# The electron affinity and band gap of films that contain aluminium

We consider here 7 films that contain aluminium, whose electron affinity and band gap were computed with HSE06@PBE in GPAW and are listed in the table that follows. Structural relaxation had been carried out in advance with r2SCAN.

```
crystal           crystal structure    film  electron affinity (eV)  band gap (eV)
AlGaInAs3(11-20)               P3m1   6.2 Å                    4.49           1.03
Al2GaAs3(010)                  Imm2  12.2 Å                    3.86           1.68
InAlSb2(11-20)                 P3m1   8.9 Å                    3.62           1.55
AlP(10-10)                 wurtzite  16.7 Å                    3.54           2.57
AlBPN(11-20)                   P3m1  11.1 Å                    3.10           2.32
AlN(110)                zinc blende  20.1 Å                    2.47           4.10
Al2O3(100)                     C2/m  22.9 Å                    1.89           6.22
```

The extremes of band gap are found in Al2O3(100) (6.22 eV) and AlGaInAs3(11-20) (1.03 eV). The electron affinity and the band gap broadly move in opposite directions: where the one is larger, the other is usually smaller. Compare Al2GaAs3(010) with InAlSb2(11-20): the electron affinity is larger for Al2GaAs3(010) (3.86 eV, against 3.62 eV), whereas the band gap is larger (1.68 eV, against 1.55 eV).